### The volume per atom and density of crystals that contain aluminium

We computed the volume per atom and density of 7 crystals that contain aluminium at the PBEsol level in VASP, and the table gathers the values. Unlike the calculated values, the mean atomic mass comes from the formula rather than from the calculations.

```
crystal         structure  mean atomic mass (u)  volume per atom (Å³)  density (g/cm³)
AlW2C            P6_3/mmc                101.67                  13.1           12.910
AlPt                 Pnma                111.03                  15.1           12.184
TaVAl2O8               P2                 34.49                   9.6            5.946
AlInSe3          P6_3/mmc                 75.74                  24.1            5.226
AlGa2InAsP3          Imm2                 56.14                  22.1            4.222
AlBN2              P4/mmm                 16.45                   7.0            3.909
LiAlSi       half-Heusler                 20.67                  17.1            2.006
```

AlW2C has the highest density in the table, at 12.910 g/cm³, and LiAlSi has the lowest density, at 2.006 g/cm³. Crystals with a higher mean atomic mass tend to have a higher density as well, though not necessarily without exceptions. One departure concerns AlPt and AlW2C. With 111.03 u, AlPt has a higher mean atomic mass than AlW2C with 101.67 u, but its density is lower: 12.184 g/cm³ compared with 12.910 g/cm³. Although the atoms of AlPt are heavier, it is the less dense of the two because they take up more room, at 15.1 Å³ per atom against 13.1 Å³ for AlW2C.